# Computed effective electron mass and mean nearest-neighbour distance of crystals that contain oxygen

For 6 crystals that contain oxygen, we calculated the effective electron mass and mean nearest-neighbour distance with r2SCAN, using VASP. The results are given below.

```
crystal    structure  electron mass (mₑ)  mean nearest-neighbour distance (Å)
K3LiO2         Pn-3m                 0.5                                2.655
HfTiSn2O6      Fm-3m                 0.3                                2.141
LaSc3O6         Imm2                 2.1                                2.095
ZrHfO4        I4_1/a                 0.9                                2.052
HfGeO4          P312                 0.7                                1.780
HgSiH2O4      Pmc2_1                 0.3                                1.414
```

In this table, the effective electron mass and the mean nearest-neighbour distance vary largely independently of each other.